## Table: density and effective electron mass of crystals with the half-Heusler structure

The following table covers 16 crystals with the half-Heusler structure. It shows their calculated density and effective electron mass, obtained with SCAN in GPAW. The mean atomic mass follows from the formula alone. No calculation of the crystal is needed for it.

<table>
<tr><th>crystal</th><th>mean atomic mass (u)</th><th>density (g/cm³)</th><th>electron mass (mₑ)</th></tr>
<tr><td>NbInPt</td><td>134.3</td><td>11.3</td><td>0.2</td></tr>
<tr><td>ZrPtGe</td><td>119.6</td><td>10.4</td><td>1.1</td></tr>
<tr><td>NbGaPt</td><td>119.2</td><td>11.1</td><td>0.2</td></tr>
<tr><td>TiCoBi</td><td>105.3</td><td>10.0</td><td>1.9</td></tr>
<tr><td>VFeBi</td><td>105.3</td><td>10.5</td><td>0.6</td></tr>
<tr><td>HfNiGe</td><td>103.3</td><td>10.7</td><td>0.6</td></tr>
<tr><td>HfNiSi</td><td>88.4</td><td>9.4</td><td>0.6</td></tr>
<tr><td>CsNaSe</td><td>78.3</td><td>3.2</td><td>0.3</td></tr>
<tr><td>TiCoAs</td><td>60.6</td><td>7.1</td><td>2.5</td></tr>
<tr><td>TiNiGe</td><td>59.7</td><td>6.8</td><td>0.9</td></tr>
<tr><td>LiZnAs</td><td>49.1</td><td>4.8</td><td>0.1</td></tr>
<tr><td>ZrSO</td><td>46.4</td><td>4.9</td><td>0.5</td></tr>
<tr><td>TiCoP</td><td>45.9</td><td>5.8</td><td>2.6</td></tr>
<tr><td>VFeP</td><td>45.9</td><td>6.1</td><td>0.5</td></tr>
<tr><td>TiNiSi</td><td>44.9</td><td>5.3</td><td>0.9</td></tr>
<tr><td>LiZnP</td><td>34.4</td><td>3.7</td><td>0.3</td></tr>
</table>

TiCoP has the largest effective electron mass in the table, 2.6 mₑ. At the other end, LiZnAs has the smallest effective electron mass, 0.1 mₑ. We find no clear trend connecting density and effective electron mass for these crystals. It helps to look at a subset. Among the crystals, 3 contain cobalt. Their mean effective electron mass is 2.3 mₑ, against 0.5 mₑ for the remaining ones.